The following table gives calculated values for 16 point defects in crystals that contain lead: the maximum shift of a host atom, outward shift of the neighbours and defect formation energy, obtained with SevenNet-0 in SevenNet 0.13.0.

| crystal | crystal structure | defect | max. shift of a host atom (Å) | mean outward shift of neighbours (Å) | defect formation energy (eV) |
|---|---|---|---|---|---|
| Ta6InPb | Pm-3 | Pb vacancy, cell of 31 atoms | 0.06 | −0.05 | 2.389 |
| Pt10Si2SnPb | Pmmm | Pt vacancy (site 4 of 4), cell of 27 atoms | 0.13 | −0.02 | 0.700 |
| PbIF | – | I vacancy, sheet, cell of 23 atoms | 0.19 | 0.01 | 1.628 |
| EuPbTe2 | R-3m | Pb-on-Eu antisite, cell of 28 atoms | 0.02 | 0.02 | 2.510 |
| PbSe | rock salt | Pb-on-Se antisite, cell of 32 atoms | 0.07 | 0.07 | 0.646 |
| HfTiPb2O6 | Pmm2 | Hf-on-Ti antisite, cell of 40 atoms | 0.12 | 0.08 | −1.194 |
| SnPb4Se5 | R-3m | Pb vacancy (site 2 of 2), cell of 29 atoms | 0.13 | 0.10 | 1.125 |
| Ag5Pb2O6 | P-31m | Ag vacancy (6-fold site), cell of 25 atoms | 0.13 | 0.12 | 0.490 |
| CdPbSeS | R3m | Se vacancy, cell of 27 atoms | 0.23 | 0.13 | 1.229 |
| PbClF | P4/nmm | F vacancy, cell of 23 atoms | 0.15 | 0.13 | 3.796 |
| PbF2 | Pnma | F vacancy (3-fold site), cell of 23 atoms | 0.31 | 0.16 | 0.520 |
| PbHCl | P6_3/mmc | H vacancy, cell of 23 atoms | 0.16 | 0.16 | −0.531 |
| Ba3HfPb2O9 | P4/mmm | O vacancy (site 4 of 4), cell of 29 atoms | 0.49 | 0.17 | 2.846 |
| RuPbO4 | P-42_1m | Ru vacancy, cell of 23 atoms | 0.99 | 0.21 | 4.644 |
| TaNbAl2Pb4O12 | I4/mmm | O vacancy (next to 1 Al and 1 Nb), cell of 39 atoms | 0.27 | 0.25 | 4.168 |
| HgPb3Te3Se | Amm2 | Te vacancy (next to 2 Hg and 4 Pb), cell of 31 atoms | 1.03 | 0.36 | 0.513 |

The largest outward shift of the neighbours belongs to the Te vacancy in HgPb3Te3Se, at 0.36 Å. The smallest outward shift of the neighbours belongs to the Pb vacancy in Ta6InPb, at −0.05 Å. As a tendency, a larger outward shift of the neighbours goes with a larger maximum shift of a host atom. A few crystals may depart from it. The trend does not hold for the Pb vacancy in SnPb4Se5 and the I vacancy in PbIF. Although the Pb vacancy in SnPb4Se5 has the larger outward shift of the neighbours, 0.10 Å compared with 0.01 Å, its maximum shift of a host atom of 0.13 Å is smaller than that of the I vacancy in PbIF, 0.19 Å. We consider neutral defects only, and the energies assume that atoms are exchanged with the pure elements.